## Calculated elastic constant C12, elastic constant C44, shear modulus and mean nearest-neighbour distance for crystals that contain sulfur

The table below lists the elastic constant C12, elastic constant C44, shear modulus and mean nearest-neighbour distance of 18 crystals that contain sulfur, calculated with MACE-MPA-0 in MACE.

| crystal | structure | C12 (GPa) | C44 (GPa) | shear modulus (GPa) | mean nearest-neighbour distance (Å) |
|---|---|---|---|---|---|
| SnPb2SeS2 | P3m1 | 29 | 26.1 | 19.49 | 2.9844 |
| In3Te2S | I4/mmm | 34 | 10.5 | 14.43 | 2.9289 |
| Zr3HfS8 | P4/mmm | 119 | 0.9 | 10.49 | 2.7018 |
| Mg2PbS3 | P-3m1 | 43 | 41.6 | 36.20 | 2.6981 |
| CeTiS2 | R-3m | 43 | 76.2 | 41.92 | 2.5931 |
| YCd4SbS2O2 | P4/mmm | 45 | 10.4 | 19.35 | 2.4747 |
| Mg2Mn4SeS5 | P3m1 | 42 | 15.1 | 14.66 | 2.4613 |
| MgZnHgS3 | P3m1 | 40 | 17.4 | 20.20 | 2.4327 |
| Zn3CdSe2S2 | R3m | 40 | 19.6 | 23.61 | 2.4237 |
| Zn4CdTeS4 | R3m | 40 | 18.0 | 21.79 | 2.4043 |
| Zn2HgS3 | P3m1 | 40 | 19.5 | 23.01 | 2.4033 |
| Be2Cd4Se3S3 | P3m1 | 45 | 16.5 | 17.28 | 2.4032 |
| CoNiS2 | P-3m1 | 95 | 7.9 | 16.20 | 2.3366 |
| Mg3Cu5SeS7 | P3m1 | 52 | 12.5 | 16.68 | 2.3361 |
| ScAgSO | P3m1 | 69 | 11.1 | 15.56 | 2.2482 |
| CoNiRh4S8 | F-43m | 73 | 38.4 | 40.54 | 2.2279 |
| Zn2Cd2SO3 | P4/mmm | 71 | 29.2 | 37.20 | 2.2207 |
| NbBS4 | I4_1/amd | 48 | 39.6 | 34.64 | 2.0232 |

The lowest shear modulus is obtained for Zr3HfS8 (10.49 GPa) and the highest shear modulus for CeTiS2 (41.92 GPa). Shear modulus and elastic constant C44 follow each other loosely: the crystals with a higher shear modulus are mostly those with a higher elastic constant C44. Exceptions exist, such as YCd4SbS2O2 compared with Mg2Mn4SeS5. The shear modulus of YCd4SbS2O2 (19.35 GPa) is higher than that of Mg2Mn4SeS5 (14.66 GPa), but its elastic constant C44 (10.4 GPa) is lower than 15.1 GPa.